# Crystals that contain oxygen: bulk modulus and elastic constant C11

Listed here are 17 crystals that contain oxygen with their bulk modulus and elastic constant C11, as calculated with MACE-MPA-0 in MACE.

| crystal | bulk modulus (GPa) | C11 (GPa) |
|---|---|---|
| TiIrO3 (R3c) | 264.56 | 341.2 |
| YScAl2O6 (Fm-3m) | 202.40 | 375.7 |
| Sc2Al3In3O12 (R3) | 172.60 | 316.6 |
| LiTi2BiO6 (P4/mmm) | 168.63 | 285.6 |
| Sr2HfTiO6 (P4/mmm) | 167.81 | 300.9 |
| ScAl5Ag6O12 (P-31m) | 150.90 | 260.8 |
| Sc2GaInO6 (P-3m1) | 147.79 | 221.8 |
| Ba2LuNbO6 (Fm-3m) | 143.60 | 270.2 |
| RbLaSn2O6 (P4/mmm) | 141.43 | 255.8 |
| Ba2TaFeO6 (P4/mmm) | 141.28 | 271.9 |
| Ba3HfSnO7 (I4mm) | 117.66 | 215.4 |
| Cd2SnO4 (spinel) | 113.37 | 152.3 |
| La2InBiO6 (P-6m2) | 111.18 | 170.5 |
| MgCu4O5 (I-4) | 104.18 | 152.6 |
| CsSbO3 (cubic perovskite) | 93.36 | 174.2 |
| KZn4AsO3 (P-6m2) | 59.92 | 128.9 |
| KHgAs3O6 (R3) | 21.84 | 24.4 |

- I find the highest elastic constant C11 for YScAl2O6 and the lowest for KHgAs3O6, at 375.7 GPa and 24.4 GPa respectively.
- A higher elastic constant C11 mostly goes with a higher bulk modulus in this table.
- Ba2TaFeO6 has a higher elastic constant C11 than Sc2GaInO6 (271.9 GPa against 221.8 GPa), yet its bulk modulus is lower: 141.28 GPa against 147.79 GPa.
- Taking only the 3 crystals that contain aluminium, I get a mean elastic constant C11 of 317.7 GPa. For the rest the mean is 211.8 GPa.